**Calculation of lattice parameter c, lattice parameter b and mean nearest-neighbour distance for crystals of space group Cc that contain germanium**

The table lists the lattice parameter c, lattice parameter b and mean nearest-neighbour distance of 7 crystals of space group Cc that contain germanium, as calculated at the r2SCAN level with the unnamed code.

```
crystal	c (Å)	b (Å)	mean nearest-neighbour distance (Å)
NiPd3Ge4	7.0939	11.345	2.4461
Ni3PdGe4	6.8665	10.868	2.3672
Si3GeSn2N8	5.9421	14.319	1.7804
ZrSi3Ge2N8	5.9300	14.230	1.7706
HfSi3Ge2N8	5.9207	14.191	1.7692
Si3Ge2SnN8	5.8801	14.113	1.7663
Si3Ge3N8	5.7665	13.846	1.7550
```

Of all entries, NiPd3Ge4 has the largest mean nearest-neighbour distance and Si3Ge3N8 the smallest, with 2.4461 Å and 1.7550 Å respectively. The mean nearest-neighbour distance and the lattice parameter c place the crystals in the same order throughout.